The following density and band gap of 8 crystals that contain calcium were calculated with VASP at the r2SCAN level. The mean atomic mass needs no calculation of the crystal and is derived from the formula alone.

| crystal | structure | mean atomic mass (u) | density (g/cm³) | band gap (eV) |
|---|---|---|---|---|
| CaB6 | Pm-3m | 15.0 | 2.5 | 0.00 |
| Ca2TaSbO6 | P4/mmm | 47.9 | 5.7 | 0.00 |
| Ca2SnPI3 | P4/mmm | 87.2 | 4.2 | 0.00 |
| SrCaPb6 | P4/mmm | 171.4 | 9.3 | 0.00 |
| CaP3 | C2/m | 33.2 | 2.7 | 0.00 |
| BaCaSn4Pb2O12 | P4/mmm | 62.9 | 7.7 | 2.14 |
| BaSrCaWO6 | I-4 | 54.5 | 6.3 | 3.46 |
| CaAl2O4 | P2_1/m | 22.6 | 3.6 | 5.66 |

Among these crystals, the highest density belongs to SrCaPb6 and the lowest density to CaB6. Where the density is higher, the mean atomic mass is mostly higher too.

Compare BaSrCaWO6 with Ca2SnPI3: the density is 6.3 g/cm³ against 4.2 g/cm³, while the mean atomic mass is 54.5 u against 87.2 u, so the mean atomic mass of BaSrCaWO6 is lower despite its higher density. Ca2SnPI3 is less dense than BaSrCaWO6 although its atoms are heavier. They take up more room, with a volume per atom of 34.22 Å³ against 14.44 Å³, and since density is mean atomic mass divided by volume per atom, this accounts for the difference.